Calculated net spin moment per atom and degree of spin polarisation near the Fermi level of crystals that contain platinum

Calculations with PBEsol in VASP provided the net spin moment per atom and degree of spin polarisation near the Fermi level of 16 crystals that contain platinum, which are presented in the following table. Structural relaxation was carried out beforehand with a different method, PBE. The mean atomic mass requires no calculation of the kind reported here, since it is fixed by the chemical formula.

| crystal | structure | mean atomic mass (u) | net moment per atom (μB) | degree of spin polarisation (%) |
|---|---|---|---|---|
| VPt3 | Cu3Au type | 159.0 | 0.307 | 75 |
| Ni2Pd2Pt3 | R3m | 130.8 | 0.394 | 47 |
| Fe2Co2Au3Pt | P4mm | 126.9 | 1.230 | 52 |
| Ni3Pt2 | I4/mmm | 113.2 | 0.503 | 61 |
| Fe3Pt2 | I4/mmm | 111.5 | 1.795 | 38 |
| Co3Cu2Pt3 | R3m | 111.1 | 0.766 | 51 |
| MnFePd5Pt | Pmmm | 104.7 | 1.093 | 11 |
| Ni2PdPt | Pmmm | 104.7 | 0.543 | 65 |
| FeNi4Pt2 | R-3m | 97.3 | 0.854 | 72 |
| Ni3Pt | Cu3Au type | 92.8 | 0.622 | 70 |
| Ni3Pt | C2/m | 92.8 | 0.590 | 72 |
| Fe2NiPt | P2/m | 91.4 | 1.600 | 57 |
| Fe3CoNiPt | Amm2 | 80.0 | 1.770 | 59 |
| FeCo3Ni3Pt | P4mm | 75.5 | 1.260 | 66 |
| MnFeCo5Pt | Pmmm | 75.1 | 1.762 | 41 |
| Fe4Co3Pt | Cmmm | 74.4 | 2.139 | 70 |

In the majority of cases, the crystals of larger net spin moment per atom are those of lower mean atomic mass. Fe3Pt2 and Ni3Pt (Cu3Au type) go against this tendency. Fe3Pt2 has the larger net spin moment per atom of the two (1.795 μB against 0.622 μB). Yet its mean atomic mass is higher: 111.5 u against 92.8 u. Although Fe3Pt2 and MnFeCo5Pt are close in net spin moment per atom, at 1.795 μB and 1.762 μB, their mean atomic mass differs markedly, being 111.5 u and 75.1 u respectively.